The volume per atom and density in the following table were computed in VASP 6.6.1 with PBE, for 9 crystals that contain tin. The mean atomic mass in the table is not a result of the calculations. It follows directly from the formula.

```
crystal  structure  mean atomic mass (u)  volume per atom (Å³)  density (g/cm³)
Sn3O2       P4/nmm                    78                 21.23             6.07
Sn2TeO2      P-3m1                    79                 19.50             6.76
Rb4Sn       P6/mmm                    92                 82.42             1.86
Nb2SnSe     P6/mmm                    96                 26.91             5.92
SnPb2O3         Pm                    97                 21.64             7.43
SnSe        P4/mmm                    99                 24.99             6.57
SiSn5        P-62m                   104                 25.81             6.67
BaSn5       P6/mmm                   122                 30.51             6.63
Os2Sn       P6/mmm                   166                 17.14            16.12
```

Looking down the columns, the crystals with the higher density usually have the smaller volume per atom. Compare SiSn5 and Sn3O2: the density is higher for SiSn5 (6.67 g/cm³, against 6.07 g/cm³), but the volume per atom is larger (25.81 Å³, against 21.23 Å³). Although the atoms of SiSn5 take up more room than those of Sn3O2, SiSn5 is still denser. The reason is the mean atomic mass, which is 104 u for SiSn5 and 78 u for Sn3O2. The volume per atom ranges from 17.14 Å³ for Os2Sn to 82.42 Å³ for Rb4Sn.